The table lists the band gap, mean nearest-neighbour distance, energy above the bulk and net spin moment per atom of 10 sheets that contain nickel, calculated with rev-vdW-DF2 in VASP 6.6.1.

```
crystal            form  band gap (eV)  mean nearest-neighbour distance (Å)  energy above the bulk (J/m²)  net moment per atom (μB)
Ni2SbPS6   single layer          0.000                                2.219                           0.4                     0.200
V2NiO6     single layer          0.920                                1.731                           0.3                     0.222
TiNiBr2O2      2 layers          0.000                                2.144                           0.3                     0.334
NiSnCl2O2      2 layers          0.000                                2.185                           0.4                     0.337
NiICl          2 layers          0.000                                2.534                           0.3                     0.649
Ni3BrCl5   single layer          0.775                                2.397                           0.2                     0.667
MnNiSe2        4 layers          0.000                                2.362                           0.4                     0.804
MnNiTe2        2 layers          0.000                                2.561                           0.5                     0.850
FeNiCl4        2 layers          0.000                                2.407                           0.2                     1.000
MnNiI2Cl2  single layer          0.000                                2.558                           0.2                     1.150
```

The net spin moment per atom is largest for MnNiI2Cl2 (1.150 μB) and smallest for Ni2SbPS6 (0.200 μB). Sorted by net spin moment per atom, the crystals fall roughly into the same order by mean nearest-neighbour distance. A larger net spin moment per atom usually comes with a larger mean nearest-neighbour distance. TiNiBr2O2 and Ni2SbPS6 run against this tendency. Although the net spin moment per atom of TiNiBr2O2 is larger, 0.334 μB as against 0.200 μB, its mean nearest-neighbour distance (2.144 Å) is smaller than that of Ni2SbPS6 (2.219 Å). The mean net spin moment per atom is 0.298 μB for the 3 crystals that contain oxygen and 0.760 μB for all others.